Maximum atomic spin moment and maximum gap near the Fermi level of point defects in crystals that contain oxygen from calculation

Calculations with MS-B86bl in VASP supply the maximum atomic spin moment and maximum gap near the Fermi level of the 10 point defects in crystals that contain oxygen gathered in the following table. Before these calculations, the structures were relaxed with another method, r2SCAN.

```
crystal,crystal structure,defect,max. spin moment of an atom (μB),max. gap near the Fermi level (eV)
LiNbO3,R3c,25% Si,1.00,3.097
TaInO4,P2/c,"Ir-doped, cell of 24 atoms",1.08,1.665
Sr4SnO6,R-3c,"Sb-doped, cell of 44 atoms",0.23,2.713
SiO2,I-42d,"Bi-doped, cell of 48 atoms",0.17,4.079
Ca2SnO4,Pbam,"Cd-doped, cell of 28 atoms",0.26,2.220
ScVO4,I4_1/a,"Mn-doped, cell of 24 atoms",1.61,1.726
SrWO4,I4_1/a,"Sc-doped, cell of 24 atoms",0.54,3.482
Sr3GeO5,P-43m,"Al-doped, cell of 36 atoms",0.19,3.241
Si2N2O,Cmc2_1,"Rh-doped, cell of 30 atoms",0.54,2.734
Mg2GeO4,spinel,"B-doped, cell of 56 atoms",0.18,3.400
```

Where the maximum atomic spin moment is larger, the maximum gap near the Fermi level is usually smaller. One exception is LiNbO3 with 25% Si: its maximum atomic spin moment is larger than that of Cd-doped Ca2SnO4 (1.00 μB against 0.26 μB), yet its maximum gap near the Fermi level, 3.097 eV, is larger than that of Cd-doped Ca2SnO4, 2.220 eV. Of the crystals listed, Mn-doped ScVO4 has the largest maximum atomic spin moment, 1.61 μB, and Bi-doped SiO2 the smallest, 0.17 μB.